# Calculated degree of spin polarisation near the Fermi level and net spin moment per atom of crystals of space group R-3m

The table below lists the degree of spin polarisation near the Fermi level and net spin moment per atom of 15 crystals of space group R-3m, calculated with r2SCAN in VASP 6.6.1. Before these calculations, all structures had been relaxed with PBEsol. The mean atomic mass is derived from the formula alone and is included for reference.

| crystal | mean atomic mass (u) | degree of spin polarisation (%) | net moment per atom (μB) |
|---|---|---|---|
| MnCo3 | 57.9 | 48.3 | 2.2 |
| Ta4CoRuMo2 | 134.5 | 42.5 | 0.2 |
| NiRh | 80.8 | 39.2 | 0.8 |
| MnAl2Pt4Ir | 135.2 | 0.8 | 0.5 |
| Co5Cu3 | 60.7 | 58.9 | 1.1 |
| InFe2Co4Si | 61.3 | 88.5 | 1.4 |
| Al2Ru5 | 79.9 | 5.2 | 0.3 |
| CoNiCu4 | 62.0 | 9.7 | 0.3 |
| ScVAs2 | 61.4 | 84.8 | 0.5 |
| CrFeIr4Ge2 | 127.7 | 17.4 | 1.0 |
| CoNiMo2Si2 | 60.9 | 28.6 | 0.4 |
| MgCuO2 | 30.0 | 100.0 | 0.2 |
| Co3Ru4 | 83.0 | 12.7 | 1.0 |
| MgFeO2 | 28.0 | 100.0 | 1.0 |
| Co3Ag2 | 78.5 | 63.6 | 1.1 |

A near-identical mean atomic mass, 79.9 u for Al2Ru5 and 78.5 u for Co3Ag2, does not bring a similar degree of spin polarisation near the Fermi level. The values are 5.2 % and 63.6 %. On the whole, the degree of spin polarisation near the Fermi level tends to fall as the mean atomic mass rises. For Ta4CoRuMo2 and CoNiCu4 the pattern is reversed: Ta4CoRuMo2 has the higher mean atomic mass (134.5 u vs 62.0 u) but the higher degree of spin polarisation near the Fermi level (42.5 % vs 9.7 %).